**Computed formation energy and effective hole mass of crystals that contain carbon**

We calculated formation energy and effective hole mass for 6 crystals that contain carbon. The method was PBE and the program was GPAW. The results are collected in the table below. Keep in mind that the mean atomic mass is fixed by the formula. It is not an outcome of the calculations.

| crystal | mean atomic mass (u) | formation energy (eV/atom) | hole mass (mₑ) |
|---|---|---|---|
| TiSi5C6 (P31m) | 22 | -0.17 | 1.571 |
| TiSi2C3 (P3m1) | 23 | -0.17 | 0.792 |
| ZrSi5C6 (P3m1) | 25 | -0.12 | 0.298 |
| ScZnAlC2 (P-4m2) | 32 | 0.33 | 2.162 |
| HfSi3C4 (P3m1) | 39 | -0.09 | 0.406 |
| HfSi2C3 (P3m1) | 45 | -0.10 | 2.222 |

For most crystals here, the formation energy and the mean atomic mass change in the same direction. A higher formation energy usually comes with a higher mean atomic mass. The tendency does not hold everywhere. Take ScZnAlC2 and HfSi2C3. The formation energy of ScZnAlC2 is 0.33 eV/atom and that of HfSi2C3 is -0.10 eV/atom, so ScZnAlC2 has the higher formation energy. Even so, the mean atomic mass of ScZnAlC2 is lower than that of HfSi2C3, 32 u compared with 45 u.